Each row is one of 11 crystals of two elements. The columns hold mean nearest-neighbour distance, Grüneisen parameter and entropy at 298 K. The values come from PET-OMAD-S calculations run in UPET 0.3.1.

```
crystal             mean nearest-neighbour distance (Å)  Grüneisen parameter at 300 K  entropy at 298 K (J/(K·mol of atoms))
YAg2 (I4/mmm)                                     2.978                          1.87                                  42.49
Rh3Ir (Cu3Au type)                                2.681                          2.26                                  31.01
HfW2 (cubic Laves)                                2.822                          1.29                                  36.36
ZrO2 (P4_2/nmc)                                   2.070                          1.93                                  18.51
LaGe (Pnma)                                       2.895                          1.94                                  42.92
LuZn (CsCl type)                                  2.967                          1.52                                  44.55
NaMg5 (P-62m)                                     3.194                          1.33                                  33.31
CaSi2 (R-3m)                                      2.623                          1.02                                  25.10
PtMo (Pmma)                                       2.717                          2.15                                  32.75
WAs2 (C2/m)                                       2.535                          1.37                                  31.86
Sc3In (Cu3Au type)                                3.151                          2.08                                  35.17
```

Crystals with a larger mean nearest-neighbour distance mostly have a higher entropy at 298 K as well. Compare NaMg5 with LaGe. The mean nearest-neighbour distance of NaMg5, 3.194 Å, is larger than the 2.895 Å of LaGe. The entropy at 298 K of NaMg5, 33.31 J/(K·mol of atoms), is lower than the 42.92 J/(K·mol of atoms) of LaGe. This goes against the tendency. The mean nearest-neighbour distance ranges from 2.070 Å for ZrO2 to 3.194 Å for NaMg5.